Calculated values (PET-MAD-S 1.6, UPET) of the longitudinal speed of sound and Young's modulus for 15 crystals that contain copper follow.

```
crystal       structure  longitudinal speed of sound (km/s)  Young's modulus (GPa)
CuAgAu2Sn2         Immm                                 3.2                  62.08
Cu2HgSnTe4          I-4                                 3.3                  45.74
ZnGaCuSb2          Pmmm                                 3.3                  31.31
NaCuAs         P6_3/mmc                                 4.0                  45.97
Zn2Cu3             R-3m                                 4.0                  63.30
ZnCu2GeTeSe3         P1                                 4.1                  67.75
GaInCu2Se4        I-42m                                 4.1                  64.59
ZrHfCu             I4mm                                 4.1                 120.81
Cu4PdSn           F-43m                                 4.2                  99.50
ZnCu2GeSe4         Ama2                                 4.2                  71.27
CuInS2            P-4m2                                 4.6                  63.74
CuGeAsS             R3m                                 4.8                  88.67
Sc2Cu3Ru3C2        Pmmm                                 5.9                 188.16
Al5Cu             P-3m1                                 5.9                  71.26
Ti3Cu             Pm-3n                                 6.0                 150.95
```

Where the longitudinal speed of sound is higher, the Young's modulus is mostly higher too. CuInS2 goes against this: its longitudinal speed of sound is higher than that of ZrHfCu (4.6 km/s against 4.1 km/s), yet its Young's modulus is lower (63.74 GPa against 120.81 GPa).